For 8 crystals of two elements I computed the density and mean nearest-neighbour distance using PBEsol as implemented in VASP. The values are collected below.

```
crystal	density (g/cm³)	mean nearest-neighbour distance (Å)
Cu3P (P-3m1)	7.5	2.33
GeSe2 (P3_121)	4.9	2.39
Fe4Ni3 (I4mm)	8.8	2.44
CdSe (P4_2/mnm)	5.3	2.61
InRh (CsCl type)	11.1	2.76
NbPt (Pmma)	15.1	2.77
La3Y (Cu3Au type)	6.3	3.61
K3Sb (Fm-3m)	2.7	3.64
```

Of all entries, K3Sb comes out with the largest mean nearest-neighbour distance (3.64 Å), while Cu3P has the smallest (2.33 Å). In this set the mean nearest-neighbour distance does not follow the density in any clear way.